**Net spin moment per atom and degree of spin polarisation near the Fermi level across crystals of four elements**

For 12 crystals of four elements, we calculated the net spin moment per atom and degree of spin polarisation near the Fermi level with LDA in GPAW, and the results are gathered in the table below. The crystal structures were not relaxed with the same method. That step had already been done with PBEsol. The mean atomic mass is not a calculated result. It follows directly from the chemical formula.

```
crystal	structure	mean atomic mass (u)	net moment per atom (μB)	degree of spin polarisation (%)
Mn3HgTe3S	P3m1	97.5	1.81	39.55
Ba2CuMoSe6	I4/m	90.8	0.12	73.65
MnCdFePb	P4mm	107.6	1.45	59.35
La2TiCoO6	Fm-3m	48.1	0.10	96.64
ZrTiCr2N4	Pmm2	37.4	0.52	34.98
VPb2SbO6	Amm2	68.3	0.14	80.08
FeCoPt2B2	Fmm2	87.8	0.54	43.06
Co3Ni3PtW	P-4m2	91.5	0.37	37.07
GaFe4Os2Sn	Amm2	99.0	1.11	21.99
Ti3Mn3InAs	Amm2	62.3	0.54	19.49
TiCoBi2O6	Fm-3m	62.1	0.05	28.56
MnCoPt2B2	Cm	87.6	0.59	21.12
```

There is a general tendency for the net spin moment per atom to be larger in crystals whose mean atomic mass is higher. Compare Ba2CuMoSe6 with Ti3Mn3InAs. Although the mean atomic mass of Ba2CuMoSe6 (90.8 u) is higher than that of Ti3Mn3InAs (62.3 u), the net spin moment per atom of Ba2CuMoSe6 (0.12 μB) is smaller than that of Ti3Mn3InAs (0.54 μB). The largest net spin moment per atom in the table belongs to Mn3HgTe3S (1.81 μB). The smallest net spin moment per atom belongs to TiCoBi2O6 (0.05 μB). Averaged over the 4 crystals that contain manganese, the net spin moment per atom is 1.10 μB, compared with 0.37 μB for the remaining crystals.